For 12 crystals that contain palladium, we report the formation energy and volume per atom as obtained from calculations with r2SCAN, run in VASP 6.6.1. No calculation is needed for the mean atomic mass, which is obtained from the composition given by the formula.

```
crystal,formation energy (eV/atom),volume per atom (Å³),mean atomic mass (u)
La9Pd2Pt4 (P1),-0.948,28.003,150
Y3Al3Ni2Pd (P-6),-0.726,18.635,63
Ni2Pd3PtSi3 (Amm2),-0.653,13.439,80
NiPd3Ir2Si3 (Pm),-0.577,13.636,94
PdPtSiGe (Pc),-0.515,15.649,101
Pd4Pt2Ge3 (Amm2),-0.512,15.277,115
Pd8SiGe3 (Pmm2),-0.401,14.800,91
CoPdSi4 (P4/mmm),-0.314,14.017,46
In3Au2Pd (Cmmm),-0.265,21.772,141
PdPt3Te5Se3 (R3),-0.258,22.749,131
AuPdSn8 (P2/c),-0.065,24.841,125
AuPdSn4Bi4 (C2),-0.015,27.095,161
```

The volume per atom is largest for La9Pd2Pt4, with 28.003 Å³, and smallest for Ni2Pd3PtSi3, with 13.439 Å³. Across the table, crystals with a higher mean atomic mass tend to have a larger volume per atom as well, although the trend is not strict. Set against Y3Al3Ni2Pd, NiPd3Ir2Si3 breaks the pattern: with 94 u its mean atomic mass is higher than the 63 u of Y3Al3Ni2Pd, but with 13.636 Å³ its volume per atom is smaller than the 18.635 Å³ of Y3Al3Ni2Pd. The crystals Ni2Pd3PtSi3 and CoPdSi4 likewise depart from the tendency. Although Ni2Pd3PtSi3 has the higher mean atomic mass of the two, 80 u against 46 u for CoPdSi4, it shows the smaller volume per atom, 13.439 Å³ against 14.017 Å³. For the 5 crystals that contain silicon, the mean volume per atom comes to 14.308 Å³, against 22.625 Å³ for the other entries.